Films with (11-20) faces: mean nearest-neighbour distance and surface energy

Calculations with PET-OMat-S in UPET give the mean nearest-neighbour distance and surface energy shown here. The set holds 15 films with (11-20) faces.

```
crystal            crystal structure    film  mean nearest-neighbour distance (Å)  surface energy (J/m²)
Pb3SeS2(11-20)                 P-3m1   6.3 Å                                2.785                   0.53
Ga2InSb2As(11-20)               P3m1   6.5 Å                                2.632                   0.38
In3As2P(11-20)                  P3m1   8.6 Å                                2.611                   0.47
NiAuSn2(11-20)                 P-3m1  10.4 Å                                2.606                   0.80
InHgPSe(11-20)                   R3m   6.3 Å                                2.551                   0.36
PtTeS(11-20)                    P3m1   5.8 Å                                2.451                   0.68
GaIn3AsN3(11-20)                P3m1   8.9 Å                                2.157                   0.45
Si6SnC(11-20)                    R3m   7.5 Å                                2.130                   0.93
ZrMoN2(11-20)                  P-6m2   9.0 Å                                2.121                   1.11
Ga2PN(11-20)                    P3m1   5.3 Å                                2.020                   0.55
TaB2(11-20)                   P6/mmm   9.3 Å                                1.985                   2.48
YAlO3(11-20)                    R-3c   7.9 Å                                1.945                   1.21
MoB2(11-20)                     R-3m   7.5 Å                                1.901                   3.05
TaCuO3(11-20)                   R-3c   5.2 Å                                1.890                   0.69
InBPN(11-20)                     R3m   6.8 Å                                1.759                   0.90
```

MoB2(11-20) has the highest surface energy in the table, at 3.05 J/m². InHgPSe(11-20) has the lowest surface energy, at 0.36 J/m². There is a tendency here. Crystals with a higher surface energy mostly show a smaller mean nearest-neighbour distance. Pb3SeS2(11-20) goes against this. Its surface energy is higher than that of InHgPSe(11-20), 0.53 J/m² against 0.36 J/m². Yet its mean nearest-neighbour distance is larger: 2.785 Å against 2.551 Å. Group the crystals by whether they contain boron. There are 3 that do, with a mean surface energy of 2.14 J/m². The others have a mean of 0.68 J/m². Compare PtTeS(11-20) with TaCuO3(11-20). Their surface energy values, 0.68 J/m² and 0.69 J/m², nearly match. Their mean nearest-neighbour distance values, 2.451 Å and 1.890 Å, clearly do not.